**Data on band gaps for crystals that contain carbon**

Calculations with PBE0 in VASP supplied the band gaps shown here for 11 crystals that contain carbon. All crystal structures had been relaxed with PBE before these calculations. Unlike the other columns, the mean atomic mass comes directly from the formula, not from calculation.

```
crystal,structure,band gap (eV),mean atomic mass (u)
BaCd2SeC,P3m1,1.228,90.6
Ag4GeCS6,Cm,2.200,59.0
HfSiC2,P6_3mc,2.521,57.6
ZrSiC2,P6_3mc,2.234,35.8
TiC,P6_3mc,1.112,29.9
TiSiC2,P6_3mc,2.727,25.0
SiC,P3m1,3.433,20.0
SiC,wurtzite,3.932,20.0
TiC2O6,C222,5.001,18.7
SiCO4,P-3m1,4.145,17.3
SiCO4,Cmmm,4.097,17.3
```

Sorting by mean atomic mass shows a tendency: the higher the mean atomic mass, the smaller the band gap, with some departures. Ag4GeCS6 and TiC run against this tendency: Ag4GeCS6 has the higher mean atomic mass of the two (59.0 u against 29.9 u), yet its band gap is larger (2.200 eV against 1.112 eV). At 5.001 eV, the band gap of TiC2O6 is the largest listed. TiC sits at the other end with 1.112 eV. In TiSiC2 2.727 eV, ZrSiC2 2.234 eV, HfSiC2 2.521 eV, a single element moves down its group, and the band gap changes direction along the way. Of the entries, 3 contain oxygen. Their mean band gap is 4.414 eV, against 2.423 eV for the remainder.